## Crystals of three elements: minimum optical phonon frequency and basal-plane lattice thermal conductivity at 300 K

The data set covers 18 crystals of three elements. For each crystal it gives minimum optical phonon frequency and basal-plane lattice thermal conductivity at 300 K, calculated with PBEsol using VASP.

| crystal | structure | min. optical phonon at Γ (cm⁻¹) | basal-plane lattice thermal conductivity at 300 K (W/(m K)) |
|---|---|---|---|
| LaSCl | P4/nmm | -51.45 | 3 |
| InCuSe2 | P3m1 | 28.45 | 6 |
| CsMgCl3 | P6_3/mmc | 33.40 | 0 |
| MgZnSe2 | P6_3mc | 33.95 | 11 |
| ZnHgS2 | P-4m2 | 39.90 | 4 |
| InTlS2 | R-3m | 46.51 | 1 |
| GaAl3As4 | P3m1 | 52.92 | 40 |
| CsLiSe | P4/nmm | 55.86 | 2 |
| Al3GaSb4 | I-42m | 57.87 | 32 |
| MgSiAs2 | I-42d | 71.05 | 12 |
| MgCdS2 | P-4m2 | 79.48 | 12 |
| LuCuS2 | P3m1 | 87.17 | 8 |
| Al4As3N | I-42m | 108.57 | 29 |
| TiSnC2 | P-4m2 | 162.62 | 77 |
| Li2GeN2 | I4/mmm | 167.09 | 9 |
| SrCN2 | R-3m | 202.95 | 9 |
| YScN2 | P-4m2 | 203.19 | 48 |
| B3PN2 | I-4m2 | 349.70 | 226 |

Crystals with a higher minimum optical phonon frequency mostly have a higher basal-plane lattice thermal conductivity at 300 K as well. Li2GeN2 and GaAl3As4 are one exception to this. The minimum optical phonon frequency of Li2GeN2 is higher (167.09 cm⁻¹ against 52.92 cm⁻¹). Its basal-plane lattice thermal conductivity at 300 K is lower (9 W/(m K) against 40 W/(m K)). The 5 crystals that contain nitrogen have a mean basal-plane lattice thermal conductivity at 300 K of 64 W/(m K). The others have a mean of 16 W/(m K). The basal-plane lattice thermal conductivity at 300 K ranges from 0 W/(m K) for CsMgCl3 to 226 W/(m K) for B3PN2.

Read a negative phonon frequency in this table as an imaginary one. An imaginary frequency indicates that the crystal is not stable in the listed structure.